The density, formation energy and volume per atom of crystals that contain platinum

This table holds calculated density, formation energy and volume per atom for 6 crystals that contain platinum. The method was PBEsol, run in the unnamed code. The mean atomic mass comes from the formula alone. No calculation is needed for it.

| crystal | structure | density (g/cm³) | mean atomic mass (u) | formation energy (eV/atom) | volume per atom (Å³) |
|---|---|---|---|---|---|
| PtIrWMo | Pmmm | 18.7 | 167 | −0.2949 | 14.779 |
| CoNiPt4 | P4/nmm | 18.2 | 150 | −0.0835 | 13.626 |
| Pd2PtIrGe2 | P4/nmm | 13.3 | 124 | −0.3659 | 15.472 |
| Al4NiPtIrRu | Pmmm | 10.4 | 82 | −0.8350 | 13.077 |
| Ni6Pt2Si3Ge | Pm | 10.5 | 75 | −0.5431 | 11.899 |
| PdPtSi4 | Fdd2 | 7.3 | 69 | −0.4083 | 15.659 |

The mean atomic mass tends to follow the density. It is mostly higher where the density is higher. Ni6Pt2Si3Ge and Al4NiPtIrRu break the tendency. With 10.5 g/cm³, the density of Ni6Pt2Si3Ge is higher than the 10.4 g/cm³ of Al4NiPtIrRu. Its mean atomic mass, 75 u, is lower than the 82 u of Al4NiPtIrRu. Density in g/cm³ equals 1.6605 times the mean atomic mass in u, divided by the volume per atom in Å³. For PtIrWMo, the density is 18.7 g/cm³. No other crystal here reaches that. At the other end stands PdPtSi4, with 7.3 g/cm³.